# Table of effective hole mass, effective electron mass and minimum direct gap for crystals of three elements

The following 8 crystals of three elements were calculated with rev-vdW-DF2 in CP2K, and the table gives their effective hole mass, effective electron mass and minimum direct gap. All calculations used geometries relaxed beforehand with PBE.

```json
[
  {"crystal": "Ga4P3N", "structure": "P-4m2", "hole mass (mₑ)": 0.14, "electron mass (mₑ)": 0.1, "minimum direct gap (eV)": 0.41},
  {"crystal": "K2TiAs2", "structure": "Ibam", "hole mass (mₑ)": 0.33, "electron mass (mₑ)": 1.8, "minimum direct gap (eV)": 0.31},
  {"crystal": "Si4GeC5", "structure": "R3m", "hole mass (mₑ)": 0.58, "electron mass (mₑ)": 0.3, "minimum direct gap (eV)": 3.29},
  {"crystal": "NaAuSe", "structure": "Cmme", "hole mass (mₑ)": 1.00, "electron mass (mₑ)": 0.5, "minimum direct gap (eV)": 2.05},
  {"crystal": "ScBN2", "structure": "Pna2_1", "hole mass (mₑ)": 1.05, "electron mass (mₑ)": 1.0, "minimum direct gap (eV)": 1.88},
  {"crystal": "HfSi5N8", "structure": "Pm", "hole mass (mₑ)": 1.15, "electron mass (mₑ)": 1.0, "minimum direct gap (eV)": 2.95},
  {"crystal": "TiGe3O8", "structure": "C2/m", "hole mass (mₑ)": 1.54, "electron mass (mₑ)": 1.1, "minimum direct gap (eV)": 1.91},
  {"crystal": "HfGe3O8", "structure": "C2/m", "hole mass (mₑ)": 1.58, "electron mass (mₑ)": 0.3, "minimum direct gap (eV)": 1.64}
]
```

Within this set, the effective electron mass does not follow the effective hole mass in any evident way.